Point defects in crystals that contain lithium: computed change in volume per atom and distance to the site's neighbours

For 14 point defects in crystals that contain lithium, the change in volume per atom and distance to the site's neighbours were obtained from SevenNet-0 calculations carried out in SevenNet, and the results are compiled below.

| crystal | crystal structure | defect | change in volume (%) | mean distance to neighbours (Å) |
|---|---|---|---|---|
| Li2Te | antifluorite | 25% As | -7.623 | 2.61 |
| Li4HN | I4_1/a | O-doped, cell of 24 atoms | -2.006 | 2.06 |
| Li2NbBiO6 | R3 | Ti-doped, cell of 40 atoms | -1.072 | 2.01 |
| Li5GaTeN2 | P4/mmm | Sb-doped, cell of 36 atoms | -0.932 | 2.89 |
| Li3Al2 | R-3m | Fe-doped, +1% biaxial strain in the (0001) plane, cell of 35 atoms | -0.656 | 2.88 |
| LiH | rock salt | 3.7% Ni | 0.371 | 1.72 |
| LiGaTe2 | I-42d | Cd-doped, cell of 40 atoms | 0.699 | 2.84 |
| Li2GaAu | F-43m | Cd-doped, cell of 32 atoms | 1.612 | 2.80 |
| Li3ClO | Pm-3m | N-doped, cell of 40 atoms | 1.628 | 2.04 |
| LiNiO2 | I4_1/amd | Mg-doped, cell of 32 atoms | 1.731 | 2.04 |
| BaLiP | P-62m | 11.1% Se | 1.813 | 3.36 |
| Li3Bi | Fm-3m | Cd-doped, cell of 32 atoms | 3.043 | 3.04 |
| LiGaO2 | Pna2_1 | Mn-doped, cell of 32 atoms | 3.621 | 2.10 |
| LiMg6GaO8 | P4/mmm | Au-doped, cell of 32 atoms | 3.995 | 2.29 |

The largest change in volume per atom is found for Au-doped LiMg6GaO8 (3.995 %), the smallest for Li2Te with 25% As (-7.623 %). The distances to the site's neighbours are not ordered in any evident manner by the changes in volume per atom. Similar changes in volume per atom are obtained for Cd-doped Li2GaAu and N-doped Li3ClO (1.612 % against 1.628 %), whereas their distances to the site's neighbours are clearly distinct (2.80 Å against 2.04 Å). The 3 crystals that contain tellurium show a mean change in volume per atom of -2.619 %, compared with 1.280 % for the remaining ones.